Computed band gaps across crystals of two elements

For 12 crystals of two elements, we calculated the band gaps with revPBE+D3 as implemented in GPAW 26.7.0. The geometries come from an earlier relaxation with PBE. The mean atomic mass in the table is not a result of the calculations. It follows directly from the chemical formula.

```
crystal     structure  band gap (eV)  mean atomic mass (u)
Cu2Te            Imm2          0.000                    85
Cu2Te        I4_1/amd          0.000                    85
Cu2Te    antifluorite          0.000                    85
Mg3Sn            Cmmm          0.000                    48
In3Sn            Cmmm          0.000                   116
Cu2Te            C2/c          0.403                    85
SnC       zinc blende          0.754                    65
In2O3            C2/m          0.839                    56
GaP          wurtzite          1.414                    50
Na2S     antifluorite          2.662                    26
Si3N4           Fd-3m          3.373                    20
Si3N4          P6_3/m          4.304                    20
```

The 4 crystals that contain tellurium have a mean band gap of 0.101 eV, compared with 1.668 eV for the others. The band gap mostly decreases as the mean atomic mass increases, so a higher mean atomic mass usually means a smaller band gap. Cu2Te (C2/c) and Mg3Sn run against this tendency. Cu2Te (C2/c) has the higher mean atomic mass of the two (85 u against 48 u), yet its band gap is larger (0.403 eV against 0.000 eV).